Calculations with AM05 in SIESTA 5.4.2 supply the maximum zone-centre phonon frequency without LO shift, minimum optical phonon frequency and effective electron mass of the 7 crystals that contain chlorine gathered in the following table. As for the mean atomic mass, it follows from the formula and involves no calculation.

<table>
<tr><th>crystal</th><th>max. phonon at Γ, no LO shift (cm⁻¹)</th><th>min. optical phonon at Γ (cm⁻¹)</th><th>mean atomic mass (u)</th><th>electron mass (mₑ)</th></tr>
<tr><td>CuAgCl2 (P3m1)</td><td>247.91</td><td>22</td><td>60.6</td><td>0.259</td></tr>
<tr><td>Ca3BiCl3 (Pm-3m)</td><td>251.00</td><td>35</td><td>62.2</td><td>0.434</td></tr>
<tr><td>BaClF (P4/nmm)</td><td>286.00</td><td>82</td><td>63.9</td><td>0.604</td></tr>
<tr><td>Na3Li2Cl5 (C2/m)</td><td>287.67</td><td>53</td><td>26.0</td><td>0.412</td></tr>
<tr><td>Ag2SnBr4Cl2 (I4/mmm)</td><td>322.53</td><td>−96</td><td>80.6</td><td>0.308</td></tr>
<tr><td>CaClF (P4/nmm)</td><td>336.83</td><td>136</td><td>31.5</td><td>0.776</td></tr>
<tr><td>RbZn2BCl2O3 (R32)</td><td>1271.00</td><td>41</td><td>38.4</td><td>0.491</td></tr>
</table>

Crystals with a higher minimum optical phonon frequency mostly have a larger effective electron mass as well. An exception appears with CuAgCl2 and Ag2SnBr4Cl2. Although CuAgCl2 has the higher minimum optical phonon frequency (22 cm⁻¹ against −96 cm⁻¹), its effective electron mass of 0.259 mₑ is smaller than the 0.308 mₑ of Ag2SnBr4Cl2. The effective electron mass ranges from 0.259 mₑ for CuAgCl2 to 0.776 mₑ for CaClF.

In the table of phonon frequencies, negative entries stand for imaginary frequencies, and an imaginary frequency indicates that the structure is not stable in this form.